We calculate the substitution energy, maximum atomic spin moment and maximum gap near the Fermi level of 8 point defects in crystals that contain oxygen with PBE, using SIESTA, and collect the values in the table below.

```
crystal    crystal structure                             defect  substitution energy (eV)  max. spin moment of an atom (μB)  max. gap near the Fermi level (eV)
V2MoO8                     –  Sn-doped, sheet, cell of 33 atoms                      6.20                             0.943                               0.758
La2O3                  P-3m1         As-doped, cell of 30 atoms                      8.10                             0.598                               2.374
AlBi3O6                   R3         Sn-doped, cell of 30 atoms                      0.58                             0.418                               1.087
In2PO5                   P-1          N-doped, cell of 32 atoms                      4.07                             0.346                               0.871
Li3ClO                 Pm-3m         Se-doped, cell of 40 atoms                      2.98                             0.344                               4.334
AlGa3O6                   R3         Pb-doped, cell of 40 atoms                      7.48                             0.223                               1.398
NaLiCl2O8               Amm2         Se-doped, cell of 24 atoms                     −0.26                             0.204                               3.538
SiO2                      C2         Al-doped, cell of 24 atoms                      2.15                             0.154                               5.757
```

In general, the maximum atomic spin moment falls as the maximum gap near the Fermi level rises, although not in every case. The tendency does not hold between As-doped La2O3 and N-doped In2PO5: the maximum gap near the Fermi level is 2.374 eV for As-doped La2O3 and 0.871 eV for N-doped In2PO5, but the maximum atomic spin moment is 0.598 μB for As-doped La2O3 and 0.346 μB for N-doped In2PO5, so As-doped La2O3 has the larger maximum atomic spin moment. The largest maximum gap near the Fermi level belongs to Al-doped SiO2 (5.757 eV), the smallest to Sn-doped V2MoO8 (0.758 eV). Defect energies here are for neutral defects, with the pure elements as the reference for added or removed atoms.